Below are ionisation energy, minimum direct gap and electron affinity for 16 films with (110) faces. All numbers come from our own PBE calculations in CP2K 2026.2. The structures come from an earlier relaxation with PBEsol, a different method from the one used here.

```
crystal        crystal structure                    film  ionisation energy (eV)  minimum direct gap (eV)  electron affinity (eV)
NaI(110)               rock salt                   4.5 Å                   5.803                    3.503                    2.30
Mg3ZnO4(110)              P4/mmm                   6.3 Å                   4.825                    2.967                    2.50
KInS2(110)                 I-42d                   5.1 Å                   5.134                    2.792                    2.36
HfTiO4(110)               I4_1md                   7.1 Å                   7.627                    2.589                    5.04
TiO2(110)               I4_1/amd                   6.7 Å                   6.495                    2.238                    4.26
Rb2NiF6(110)               Fm-3m                   5.9 Å                   7.752                    1.910                    5.85
GaP(110)             zinc blende                  11.6 Å                   5.353                    1.773                    4.25
GeSnO4(110)               I4_1md                   9.2 Å                   8.076                    1.622                    6.45
Ge(110)                     Ia-3         4.9 Å, H-capped                   4.892                    1.502                    3.49
AlN(110)               rock salt                  15.7 Å                   4.532                    1.268                    3.26
Sc3Al2N5(110)             I4/mmm                   6.5 Å                   3.663                    1.044                    2.62
Sc3InN4(110)              P4/mmm                  11.3 Å                   3.932                    0.883                    3.05
SrCaPBr(110)              P4/mmm                  12.3 Å                   3.342                    0.763                    2.58
Pb5Te4Se(110)             I4/mmm                   9.6 Å                   4.186                    0.566                    3.62
LaH3(110)                  Fm-3m                   9.7 Å                   2.272                    0.363                    2.03
YSc4AlN6(110)                  –  9 Å, Al at the surface                   4.062                    0.274                    3.79
```

We see a general tendency for a higher ionisation energy to go with a larger minimum direct gap. GeSnO4(110) and Mg3ZnO4(110) do not fit the tendency. With the higher ionisation energy (8.076 eV against 4.825 eV), GeSnO4(110) still has the smaller minimum direct gap (1.622 eV against 2.967 eV).